Computed band gaps for a set of crystals that contain aluminium

Calculations with PBE+D3(BJ) in Quantum ESPRESSO yielded the band gaps of 10 crystals that contain aluminium, which are listed below. Structural relaxation had been carried out beforehand using PBEsol. The mean atomic mass is not a calculated quantity but follows directly from the chemical formula.

```
crystal     structure  mean atomic mass (u)  band gap (eV)
Al2GaSb2N        P3m1                    64           0.00
AlCuAg2        P4/mmm                    77           0.00
AlGaIn2Sb4        R3m                   102           0.00
Al3Ga2BAs6       P31m                    57           0.66
Al4SbAs2P          Pm                    51           0.76
Al2Te3             Cc                    87           1.24
Al2GaAs2P        P3m1                    51           1.28
Al4GaAs5          R3m                    55           1.28
Al4As3P          Pmm2                    45           1.31
AlN          P6_3/mmc                    20           3.43
```

The data indicate an inverse tendency: where the mean atomic mass is higher, the band gap is mostly smaller. One departure from the trend involves Al2Te3 and Al2GaSb2N: Al2Te3 has the higher mean atomic mass of the two (87 u versus 64 u) but the larger band gap (1.24 eV versus 0.00 eV). Averaged over the 3 crystals that contain antimony, the band gap is 0.25 eV, and over the others 1.31 eV.